## Comparison of elemental crystals by Poisson's ratio, Debye temperature and maximum zone-centre phonon frequency without LO shift

For 8 elemental crystals, the Poisson's ratio, Debye temperature and maximum zone-centre phonon frequency without LO shift given below were calculated with SevenNet-l3i5 in SevenNet.

| crystal | structure | Poisson's ratio | elastic Debye temperature (K) | max. phonon at Γ, no LO shift (cm⁻¹) |
|---|---|---|---|---|
| Sn | diamond | 0.40 | 106.88 | 153 |
| Ti | hcp | 0.43 | 251.97 | 111 |
| Ti | P6/mmm | 0.41 | 256.98 | 119 |
| Ge | diamond | 0.31 | 265.88 | 224 |
| Pd | hcp | 0.36 | 279.16 | 191 |
| Al | hcp | 0.39 | 333.43 | 257 |
| Si | diamond | 0.28 | 557.22 | 428 |
| C | diamond | 0.17 | 1911.90 | 1183 |

Crystals with a higher Poisson's ratio tend to have a lower maximum zone-centre phonon frequency without LO shift. One departure from this trend concerns Al and Ge. Although the Poisson's ratio of Al is higher (0.39 versus 0.31), its maximum zone-centre phonon frequency without LO shift is higher (257 cm⁻¹ versus 224 cm⁻¹). The lowest maximum zone-centre phonon frequency without LO shift, 111 cm⁻¹, belongs to Ti (hcp), and the highest, 1183 cm⁻¹, to C.